Calculated minimum direct gaps of crystals that contain nitrogen

Runs with PBE0@PBE in GPAW 26.7.0 give the minimum direct gaps of 11 crystals that contain nitrogen shown below. A prior relaxation with PBEsol supplies the structures used here. The calculations do not produce the mean atomic mass. The formula determines it.

```
crystal    structure  minimum direct gap (eV)  mean atomic mass (u)
AlBN2         Pmn2_1                     6.69                    16
NaNO2           Imm2                     5.39                    17
ZnSiN2           R3m                     2.90                    30
Y2Al3GaN6         Cm                     4.39                    34
CsCdN3O6          R3                     4.95                    35
YAlN2           P3m1                     4.35                    36
YGaN2           R-3m                     3.72                    47
Y2AlInN4        P3m1                     2.72                    47
AlIn3N4        P-43m                     2.13                    53
CsLiSnN2       P-4m2                     2.51                    57
RbYCdN2         P222                     1.87                    63
```

At the top in minimum direct gap stands AlBN2 with 6.69 eV, at the bottom RbYCdN2 with 1.87 eV. A higher mean atomic mass mostly comes with a smaller minimum direct gap. Exceptions exist, among them CsCdN3O6 and ZnSiN2. The mean atomic mass of CsCdN3O6 is higher (35 u versus 30 u), while its minimum direct gap is larger (4.95 eV versus 2.90 eV).